Table of mean nearest-neighbour distance and basal-plane product of resistivity and mean free path for crystals that contain titanium

This table contains mean nearest-neighbour distance and basal-plane product of resistivity and mean free path of 8 crystals that contain titanium, computed at the PBEsol level with the unnamed code. No calculation is involved in the mean atomic mass, which is fixed by the formula.

| crystal | structure | mean atomic mass (u) | mean nearest-neighbour distance (Å) | basal-plane product of resistivity and mean free path (×10⁻¹⁶ Ω m²) |
|---|---|---|---|---|
| TiVGe | P4/nmm | 57.1 | 2.554 | 11.69 |
| TiMo5 | P4/mmm | 87.9 | 2.697 | 7.97 |
| TiTaC | P3m1 | 80.3 | 2.135 | 7.98 |
| TiGa | P4/mmm | 58.8 | 2.774 | 8.42 |
| TiSiC | I-4m2 | 29.3 | 1.936 | 15.85 |
| TiAl3 | P4/mmm | 32.2 | 2.772 | 9.79 |
| TiMoN | R3m | 52.6 | 2.066 | 11.37 |
| Ti3W | P4/mmm | 81.9 | 2.724 | 4.38 |

In general, the basal-plane product of resistivity and mean free path is smaller where the mean atomic mass is higher. Not all crystals follow this pattern. For TiVGe, the mean atomic mass is 57.1 u and thus higher than the 32.2 u of TiAl3, while the basal-plane product of resistivity and mean free path of TiVGe (11.69 ×10⁻¹⁶ Ω m²) is larger than that of TiAl3 (9.79 ×10⁻¹⁶ Ω m²). TiSiC shows the largest basal-plane product of resistivity and mean free path of the table and Ti3W the smallest.